## Table of band gap, electron affinity and ionisation energy for films that contain caesium

This memo covers 6 films that contain caesium. For each one the table gives the band gap, electron affinity and ionisation energy, calculated with PBEsol in VASP 6.6.1. The geometries come from an earlier relaxation with PBE.

| crystal | crystal structure | film | band gap (eV) | electron affinity (eV) | ionisation energy (eV) |
|---|---|---|---|---|---|
| CsH(110) | CsCl type | 21.8 Å | 2.15 | 0.707 | 2.9 |
| CsCl(110) | rock salt | 12.5 Å | 4.12 | 1.331 | 5.5 |
| Cs2BrCl(10-10) | R-3m | 4.4 Å | 3.44 | 1.747 | 5.2 |
| CsTlBrCl(110) | P4mm | 10.3 Å | 3.13 | 2.129 | 5.3 |
| CsAu(110) | CsCl type | 9.3 Å | 1.40 | 2.560 | 4.0 |
| Cs2SnI6(111) | Fm-3m | 13.9 Å | 0.44 | 5.304 | 5.7 |

I see a tendency for the electron affinity to run against the band gap: where the band gap is larger, the electron affinity is mostly smaller. One exception is Cs2BrCl(10-10): its band gap is larger than that of CsH(110) (3.44 eV against 2.15 eV), yet its electron affinity is larger (1.747 eV against 0.707 eV).